We ran r2SCAN calculations in the unnamed code for 10 crystals of space group Cmmm and report their volume per atom and maximum zone-centre phonon frequency without LO shift in the following table. No calculation was needed for the mean atomic mass, which is given by the formula.

```
crystal      volume per atom (Å³)  max. phonon at Γ, no LO shift (cm⁻¹)  mean atomic mass (u)
AlMoO4                      9.848                                   864                  31.2
BaNi3O4                    14.615                                  1285                  47.2
Si3SnO8                     8.796                                   923                  27.6
BaSrO4                     15.367                                   928                  48.2
GaIn3                      24.253                                   123                 103.5
In3Sn                      26.638                                   109                 115.8
ZrHfN                      15.752                                   554                  94.6
CdCo6Cu2Si3                11.166                                   425                  56.4
InWO4                      12.038                                   817                  60.4
HfSi                       17.509                                   318                 103.3
```

As a rule, the mean atomic mass tends to be lower where the maximum zone-centre phonon frequency without LO shift is higher. Compare BaNi3O4 and Si3SnO8: BaNi3O4 has a higher maximum zone-centre phonon frequency without LO shift, 1285 cm⁻¹ against 923 cm⁻¹, and still its mean atomic mass of 47.2 u is higher than the 27.6 u of Si3SnO8. Splitting the table helps here: 5 crystals contain oxygen, with a mean maximum zone-centre phonon frequency without LO shift of 963 cm⁻¹, while the other crystals average 306 cm⁻¹.